Using PBEsol in VASP, we calculated the shear modulus, transverse speed of sound and product of resistivity and mean free path of 6 crystals of three elements, which the table below summarizes.

```
crystal   structure  shear modulus (GPa)  transverse speed of sound (km/s)  resistivity × mean free path (×10⁻¹⁶ Ω m²)
LiIn2Pt     Heusler                   35                               1.8                                       11.67
Mo2Si3Ge       P4mm                  177                               5.0                                       54.24
TaNiSi4        R-3m                   73                               3.3                                       11.89
HfVFe2      Heusler                   59                               2.3                                        8.93
Ti3Zn2W      P4/mmm                   61                               2.7                                       12.40
AlRh2W       P4/mmm                  149                               3.4                                       13.83
```

Mo2Si3Ge has the highest shear modulus in the table, and LiIn2Pt has the lowest shear modulus. The ranking by transverse speed of sound coincides with the ranking by shear modulus for every crystal in the table.